For this screening we calculated the outward shift of the neighbours, maximum shift of a host atom and defect formation energy of 10 aluminium vacancies in crystals that contain antimony using PBEsol as implemented in the unnamed plane-wave code, and the results are collected in the table.

| crystal | crystal structure | defect | mean outward shift of neighbours (Å) | max. shift of a host atom (Å) | defect formation energy (eV) |
|---|---|---|---|---|---|
| AlGaSbP | R3m | Al vacancy, −2.25% biaxial strain in the (0001) plane, cell of 27 atoms | -0.39 | 0.5 | 0.8 |
| Al6Sb3AsP2 | Pmm2 | Al vacancy (site 6 of 6), cell of 47 atoms | -0.26 | 0.5 | 3.0 |
| Al3GaSbN3 | – | Al vacancy (site 3 of 3), sheet, cell of 31 atoms | 0.19 | 0.6 | 7.4 |
| AlIn2SbP2 | Imm2 | Al vacancy, cell of 29 atoms | -0.32 | 0.6 | 2.6 |
| Al2Ga3SbAs4 | R3m | Al vacancy (next to 4 As), cell of 29 atoms | -0.21 | 0.3 | 3.3 |
| AlGa2InSb4 | Pmm2 | Al vacancy, cell of 31 atoms | -0.37 | 0.4 | 2.1 |
| Ti5AlSb2 | I4/mcm | Al vacancy, cell of 31 atoms | -0.03 | 0.1 | 3.2 |
| AlBSbAs | P1 | Al vacancy (site 3 of 4), cell of 47 atoms | -0.33 | 0.5 | 1.5 |
| AlSb | I-4m2 | Al vacancy, +1.6% biaxial strain in the (001) plane, cell of 53 atoms | -0.23 | 0.2 | 2.5 |
| Al4SbAs3 | P-42m | Al vacancy, +1.5% biaxial strain in the (001) plane, cell of 63 atoms | -0.28 | 0.7 | 3.3 |

The Al vacancy in Al3GaSbN3 stands out with the highest defect formation energy in the table (7.4 eV), and the Al vacancy in AlGaSbP has the lowest defect formation energy (0.8 eV). The defect formation energy and the outward shift of the neighbours follow each other fairly well. A higher defect formation energy usually means a larger outward shift of the neighbours. An exception to this trend shows up with the Al vacancy in Al4SbAs3 and the Al vacancy in AlSb. Although the Al vacancy in Al4SbAs3 has the higher defect formation energy of the two (3.3 eV against 2.5 eV), its outward shift of the neighbours is smaller, at -0.28 Å against -0.23 Å.

Each defect is neutral, and any atom added or removed is exchanged with its pure element.